## Crystals that contain cobalt: volume per atom, maximum zone-centre phonon frequency without LO shift and Poisson's ratio

We ran EAM calculations in LAMMPS for 8 crystals that contain cobalt. The table shows the resulting volume per atom, maximum zone-centre phonon frequency without LO shift and Poisson's ratio.

```
crystal   structure  volume per atom (Å³)  max. phonon at Γ, no LO shift (cm⁻¹)  Poisson's ratio
CoPd2Pt        P2/m                 13.84                                   248             0.37
CoCuAg2         R3m                 14.57                                   252             0.36
CoCuPt2         R3m                 13.23                                   266             0.36
FeCo2Pd        Pmmm                 12.29                                   279             0.37
FeCoNiPt         Pm                 11.76                                   292             0.37
CoCu2          C2/m                 11.58                                   293             0.31
Co3Ni3Pt        R3m                 11.55                                   309             0.34
Fe6CoNi        Amm2                 11.60                                   315             0.32
```

- Crystals with a higher maximum zone-centre phonon frequency without LO shift mostly have a smaller volume per atom.
- The trend fails for CoCuAg2 and CoPd2Pt. CoCuAg2 has the higher maximum zone-centre phonon frequency without LO shift of the two, 252 cm⁻¹ against 248 cm⁻¹. Still, its volume per atom is larger, at 14.57 Å³ against 13.84 Å³.
- The mean maximum zone-centre phonon frequency without LO shift is 305 cm⁻¹ for the 3 crystals that contain nickel and 268 cm⁻¹ for the rest.
- Of all crystals here, Fe6CoNi has the highest maximum zone-centre phonon frequency without LO shift (315 cm⁻¹) and CoPd2Pt the lowest maximum zone-centre phonon frequency without LO shift (248 cm⁻¹).